Debye temperature, mean nearest-neighbour distance and shear modulus of crystals that contain boron

Here we look at 15 crystals that contain boron. For each one, the Debye temperature, mean nearest-neighbour distance and shear modulus were calculated with PET-OMat-S, using UPET.

```
crystal         structure  elastic Debye temperature (K)  mean nearest-neighbour distance (Å)  shear modulus (GPa)
CrFeB8               C2/m                        1178.61                               1.7830               214.10
VMoB2                Amm2                         815.98                               2.0508               201.37
ThFeB4               Cmmm                         649.36                               1.9814               163.89
Al4GaB7N12           P3m1                        1105.31                               1.6266               163.81
FeCo3B2              Fmm2                         620.09                               2.1248               118.85
Ti12Si4BC           P-62m                         616.31                               2.4813                93.61
CaB6                Pm-3m                         870.59                               1.8666                79.66
InB3P4              P-4m2                         564.46                               2.0651                67.03
Pt4B3                C2/c                         282.32                               2.1062                59.19
HfTiB2             P4/mmm                         360.86                               2.3422                50.63
Al3GaB2As5P            Cm                         429.01                               2.2418                50.03
AlB3Bi2As2             Cm                         321.11                               2.2225                45.44
Ga2InBAs4            P3m1                         295.52                               2.3679                32.89
Al2GaIn4B3Sb10         C2                         244.12                               2.5039                27.05
In2B2SbP3            Fmm2                         254.44                               2.1891                20.51
```

Of the crystals in the table, CrFeB8 has the highest shear modulus, at 214.10 GPa, and In2B2SbP3 has the lowest, at 20.51 GPa. As a rule, crystals with a higher Debye temperature also have a higher shear modulus, though there are exceptions. Not every pair follows this. The shear modulus of Al4GaB7N12 (163.81 GPa) is lower than that of VMoB2 (201.37 GPa), even though Al4GaB7N12 has a higher Debye temperature, 1105.31 K against 815.98 K.